## Calculated gap between filled and empty levels and maximum atomic spin moment for point defects in crystals that contain yttrium

The gap between filled and empty levels and maximum atomic spin moment of 18 point defects in crystals that contain yttrium were calculated with r2SCAN, using GPAW 26.7.0, and are given in the table.

| crystal | crystal structure | defect | gap between filled and empty levels (eV) | max. spin moment of an atom (μB) |
|---|---|---|---|---|
| YAsO4 | I4_1/a | Ca-doped, cell of 24 atoms | 0.00 | 0.060 |
| LuYCl6 | P-6 | Cl vacancy (next to 8 Cl, 2 Lu and 1 Y), cell of 23 atoms | 0.64 | 0.115 |
| YScInN3 | Imm2 | Sc vacancy, cell of 29 atoms | 0.00 | 0.143 |
| Y4Te4SeS | Imm2 | Bi-doped, cell of 30 atoms | 0.32 | 0.165 |
| YScAlInN4 | Cm | C-doped, cell of 32 atoms | 0.57 | 0.189 |
| YSc2In3N6 | Cm | Sc vacancy (site 1 of 2), cell of 23 atoms | 0.00 | 0.197 |
| YSc3Al2N6 | Cm | 16.7% C | 0.31 | 0.214 |
| YScAl4N6 | Cm | C-doped, cell of 36 atoms | 1.07 | 0.222 |
| Y2PF3 | Cmmm | C-doped, cell of 24 atoms | 1.10 | 0.232 |
| KYS2 | R-3m | 12.5% As | 0.00 | 0.260 |
| LaYO3 | P2/m | La vacancy, cell of 29 atoms | 0.80 | 0.288 |
| YPO4 | I4_1/amd | Y vacancy, cell of 35 atoms | 0.00 | 0.304 |
| YAlO3 | R32 | Hf-doped, cell of 40 atoms | 0.91 | 0.394 |
| Cs2NaYF6 | Fm-3m | 16.7% S | 0.00 | 0.486 |
| YNbO4 | P2/c | Mo-doped, cell of 24 atoms | 0.61 | 0.796 |
| YV2InO8 | I-4 | O vacancy (3-fold site), cell of 23 atoms | 0.00 | 1.166 |
| Y2TaNbO8 | C2 | Nb-on-Y antisite (site 2 of 2), cell of 24 atoms | 0.38 | 1.383 |
| YF3 | ReO3 type | Mn-doped, cell of 32 atoms | 0.00 | 3.773 |

The 4 crystals that contain aluminium have a mean gap between filled and empty levels of 0.71 eV, the rest 0.28 eV. Between maximum atomic spin moment and gap between filled and empty levels the table shows no evident link.